Point defects in crystals that contain indium: outward shift of the neighbours, maximum gap near the Fermi level and maximum shift of a host atom

The table below lists the outward shift of the neighbours, maximum gap near the Fermi level and maximum shift of a host atom of 10 point defects in crystals that contain indium, calculated with PBEsol in VASP.

\begin{tabular}{lrrrrr}
\hline
crystal & crystal structure & defect & mean outward shift of neighbours (Å) & max. gap near the Fermi level (eV) & max. shift of a host atom (Å) \\
\hline
InAlN2 & R-3m & In vacancy, cell of 27 atoms & 0.116 & 2.012 & 0.1 \\
ScInO3 & R3m & Sc vacancy, cell of 34 atoms & 0.097 & 1.792 & 0.2 \\
GaInN2 & P3m1 & N vacancy (next to 1 Ga and 3 In), +1.5\% biaxial strain in the (0001) plane, cell of 31 atoms & -0.043 & 0.929 & 0.2 \\
Sc3GaIn4N8 & P3m1 & N vacancy (site 7 of 8), cell of 47 atoms & 0.084 & 0.468 & 0.2 \\
ScAlGaInO6 & R3 & In-on-Al antisite, cell of 40 atoms & 0.167 & 3.031 & 0.2 \\
AlInBN3 & Cm & In-on-Al antisite (site 1 of 2), cell of 36 atoms & 0.202 & 0.781 & 0.3 \\
MgIn4CdO8 & F-43m & O vacancy (next to 1 Cd and 3 In), cell of 27 atoms & -0.121 & 0.520 & 0.4 \\
Al3In2SbAs4 & R3m & In vacancy (next to 3 As and 1 Sb), cell of 29 atoms & -0.405 & 0.224 & 0.5 \\
In4AsP3 & Amm2 & In vacancy (next to 1 As and 3 P), cell of 31 atoms & -0.321 & 0.260 & 0.6 \\
In4SbAs2P & Pmm2 & Sb vacancy, cell of 31 atoms & -0.281 & 0.214 & 0.7 \\
\hline
\end{tabular}

In most cases, the crystals with the larger maximum shift of a host atom showed the smaller maximum gap near the Fermi level. The In-on-Al antisite in AlInBN3 and the N vacancy in Sc3GaIn4N8 went against this trend. The In-on-Al antisite in AlInBN3 had the larger maximum shift of a host atom of the two (0.3 Å against 0.2 Å), yet its maximum gap near the Fermi level was larger: 0.781 eV against 0.468 eV.